What you see in the table are the density, density of states near the Fermi level and volume per atom of 10 crystals that contain antimony, calculated with PBE using the unnamed plane-wave code. Keep in mind that the mean atomic mass comes from the formula, not from the calculations. One thing to remember about PBE is that its volumes are usually slightly too large and its densities slightly too low.

<table>
<tr><th>crystal</th><th>density (g/cm³)</th><th>DOS within 0.2 eV of the Fermi level (states/eV per atom)</th><th>volume per atom (Å³)</th><th>mean atomic mass (u)</th></tr>
<tr><td>Ga2In2Sb3P (R3m)</td><td>5.16</td><td>0.09</td><td>30.8</td><td>96</td></tr>
<tr><td>NaCu4Sb2 (R-3m)</td><td>6.34</td><td>0.26</td><td>19.5</td><td>74</td></tr>
<tr><td>In2Ni3Sb2 (Cm)</td><td>8.36</td><td>0.46</td><td>18.4</td><td>93</td></tr>
<tr><td>Mg6GaSb (P-6m2)</td><td>3.20</td><td>0.41</td><td>21.9</td><td>42</td></tr>
<tr><td>Pt5PbSb (P4/mmm)</td><td>16.40</td><td>0.68</td><td>18.9</td><td>186</td></tr>
<tr><td>Mn3Ni3SbP2 (P-6)</td><td>7.60</td><td>0.72</td><td>12.7</td><td>58</td></tr>
<tr><td>Ga2In2Sb3N (R3m)</td><td>5.43</td><td>0.27</td><td>28.6</td><td>94</td></tr>
<tr><td>InCoCuSb (Pmn2_1)</td><td>8.22</td><td>0.63</td><td>18.1</td><td>90</td></tr>
<tr><td>In8AuSb (C222)</td><td>7.46</td><td>0.48</td><td>27.5</td><td>124</td></tr>
<tr><td>Cu2Sb (P4/nmm)</td><td>8.27</td><td>0.32</td><td>16.7</td><td>83</td></tr>
</table>

The volume per atom is largest for Ga2In2Sb3P (30.8 Å³) and smallest for Mn3Ni3SbP2 (12.7 Å³). In general, a larger volume per atom comes with a lower density in this table, with some exceptions. Not every pair fits. For Pt5PbSb the volume per atom is 18.9 Å³ and for Mn3Ni3SbP2 it is 12.7 Å³, so Pt5PbSb is ahead there. Its density, however, is higher: 16.40 g/cm³ for Pt5PbSb, 7.60 g/cm³ for Mn3Ni3SbP2. Compare the mean atomic masses: 186 u for Pt5PbSb and 58 u for Mn3Ni3SbP2. The heavier atoms of Pt5PbSb more than make up for its larger volume per atom, and because density is mean atomic mass over volume per atom, that explains why Pt5PbSb is denser. Group the crystals into those that contain gallium, 3 of them, and the others. The mean volume per atom is 27.1 Å³ for the first group and 18.8 Å³ for the second.